**Crystals that contain yttrium: mean nearest-neighbour distance and band gap**

This table covers 7 crystals that contain yttrium. Its columns give the mean nearest-neighbour distance and band gap, computed with LAK using VASP.

\begin{tabular}{lrrr}
\hline
crystal & structure & mean nearest-neighbour distance (Å) & band gap (eV) \\
\hline
LaYAl2O6 & P4/mmm & 2.02 & 3.77 \\
YScAlN3 & P3m1 & 2.23 & 0.95 \\
Y3MgO & Pm-3m & 2.65 & 0.00 \\
YAl2N3 & P3m1 & 1.95 & 2.89 \\
YP & rock salt & 2.87 & 0.00 \\
LuYAl2O6 & P4/mmm & 1.99 & 3.58 \\
YNiSi3 & Cmmm & 2.42 & 0.00 \\
\hline
\end{tabular}

Put the band gap next to the mean nearest-neighbour distance. Where the band gap is larger, the mean nearest-neighbour distance is mostly smaller. Not every pair follows this. For LaYAl2O6, the band gap is 3.77 eV, above the 2.89 eV of YAl2N3. But the mean nearest-neighbour distance of LaYAl2O6 is 2.02 Å, which is larger than the 1.95 Å of YAl2N3. YP has the largest mean nearest-neighbour distance here, 2.87 Å. YAl2N3 has the smallest, 1.95 Å.